The density of states near the Fermi level and work function of 7 films with (100) faces were computed with VASP 6.6.1, using r2SCAN+rVV10, and are shown in the following table. The crystal structures had been relaxed with r2SCAN before these calculations.

| crystal | crystal structure | film | DOS within 0.2 eV of the Fermi level (states/eV per atom) | work function (eV) |
|---|---|---|---|---|
| NiPtSi2(100) | Pmn2_1 | 7.0 Å | 0.40 | 4.99 |
| TaSiAs(100) | P4/nmm | 8.7 Å | 0.44 | 4.68 |
| NbAl3(100) | I4/mmm | 9.6 Å | 0.41 | 4.45 |
| LaPd2Sb2(100) | P4/nmm | 4.6 Å | 0.52 | 4.37 |
| Cr2In(100) | I4/mmm | 9.0 Å | 0.65 | 4.14 |
| Nb2Mo3(100) | C2/m | 6.5 Å | 1.13 | 4.11 |
| MgSc2Ga2(100) | P4/mbm | 3.6 Å | 1.16 | 3.41 |

There is a tendency for the density of states near the Fermi level to be lower when the work function is larger. One exception is TaSiAs(100). Its work function is larger than that of NbAl3(100) (4.68 eV against 4.45 eV), and still its density of states near the Fermi level, at 0.44 states/eV per atom, is higher than that of NbAl3(100), at 0.41 states/eV per atom. The density of states near the Fermi level ranges from 0.40 states/eV per atom for NiPtSi2(100) to 1.16 states/eV per atom for MgSc2Ga2(100).